## Calculated minimum direct gaps for crystals of space group P3m1

The minimum direct gaps of 11 crystals of space group P3m1 were computed in VASP at the HSE06+D3(BJ) level and are listed here. Structures come from a prior relaxation with r2SCAN+D3(BJ). No calculation enters the mean atomic mass, which the formula alone fixes.

<table>
<tr><th>crystal</th><th>mean atomic mass (u)</th><th>minimum direct gap (eV)</th></tr>
<tr><td>AlH2N</td><td>11</td><td>6.4</td></tr>
<tr><td>PTeI</td><td>95</td><td>1.3</td></tr>
<tr><td>SbTeI</td><td>125</td><td>1.3</td></tr>
<tr><td>GaH2N</td><td>21</td><td>4.9</td></tr>
<tr><td>SnSeS</td><td>77</td><td>1.7</td></tr>
<tr><td>InH2N</td><td>33</td><td>3.1</td></tr>
<tr><td>AsTeI</td><td>110</td><td>1.6</td></tr>
<tr><td>WMoSe2S2</td><td>84</td><td>1.8</td></tr>
<tr><td>BiTeI</td><td>154</td><td>1.7</td></tr>
<tr><td>Sn4TeS7</td><td>69</td><td>1.6</td></tr>
<tr><td>ZrSeS</td><td>67</td><td>2.1</td></tr>
</table>

In the series AlH2N 6.4 eV, GaH2N 4.9 eV, InH2N 3.1 eV, one element moves down a group, and the minimum direct gap falls at each step. Where the mean atomic mass is higher, the minimum direct gap is usually smaller. Compare BiTeI with PTeI: the mean atomic mass is 154 u against 95 u, while the minimum direct gap is 1.7 eV against 1.3 eV, so BiTeI has the larger minimum direct gap despite the higher mean atomic mass.